Computed formation energy, volume per atom and minimum direct gap for a set of crystals that contain bromine

Calculated values of the formation energy, volume per atom and minimum direct gap are presented for 9 crystals that contain bromine. The calculations were carried out with GPAW 26.7.0 at the r2SCAN level.

| crystal | structure | formation energy (eV/atom) | volume per atom (Å³) | minimum direct gap (eV) |
|---|---|---|---|---|
| CsBr | P6_3/mmc | −2.06 | 60.9 | 4.674 |
| Ca6As3Br2Cl | P31m | −1.83 | 31.2 | 2.233 |
| K2IBr | P4/mmm | −1.95 | 40.6 | 4.731 |
| CsSnIBr2 | P4/mmm | −1.37 | 42.8 | 0.448 |
| Ag3SBr | Fmm2 | −0.28 | 22.5 | 1.449 |
| LiBr | rock salt | −1.84 | 20.8 | 5.838 |
| Cs2SnPbBr6 | Fm-3m | −1.54 | 40.6 | 1.268 |
| K2PtBr4 | P4/mmm | −1.41 | 33.7 | 1.731 |
| Li2PdBr4 | P4/mmm | −1.15 | 26.2 | 0.986 |

In broad terms, the minimum direct gap tends to be smaller where the formation energy is higher. Ag3SBr and CsSnIBr2 run counter to this tendency. The formation energy of Ag3SBr (−0.28 eV/atom) exceeds that of CsSnIBr2 (−1.37 eV/atom), whereas the minimum direct gap of Ag3SBr (1.449 eV) is larger than that of CsSnIBr2 (0.448 eV). Another deviation concerns LiBr and CsBr. Although the formation energy of LiBr is higher (−1.84 eV/atom versus −2.06 eV/atom), its minimum direct gap is larger (5.838 eV versus 4.674 eV). These calculations give no indication of whether each crystal can be synthesised, and some of them have so far been proposed only on paper.